The bulk modulus, mean nearest-neighbour distance, minimum direct gap and shear modulus were calculated for 7 crystals that contain yttrium. The method is PBE. The program is CP2K 2026.2.

| crystal | structure | bulk modulus (GPa) | mean nearest-neighbour distance (Å) | minimum direct gap (eV) | shear modulus (GPa) |
|---|---|---|---|---|---|
| YF3 | ReO3 type | 73 | 2.188 | 7.66 | 28.19 |
| YCl3 | ReO3 type | 37 | 2.636 | 4.30 | 16.63 |
| YAlO3 | R3m | 169 | 1.943 | 3.89 | 76.83 |
| YBr3 | ReO3 type | 30 | 2.788 | 3.50 | 14.90 |
| YGa2InN4 | P-42m | 133 | 2.068 | 1.23 | 49.59 |
| Y2Te2O | P-6m2 | 60 | 2.738 | 0.88 | 20.65 |
| Y2ScAlN4 | P-42m | 130 | 2.071 | 0.85 | 37.25 |

Every crystal has the same rank in the shear modulus as in the bulk modulus. Consider YF3 73 GPa, YCl3 37 GPa, YBr3 30 GPa. One element goes down a group from each crystal to the next. The bulk modulus falls every time.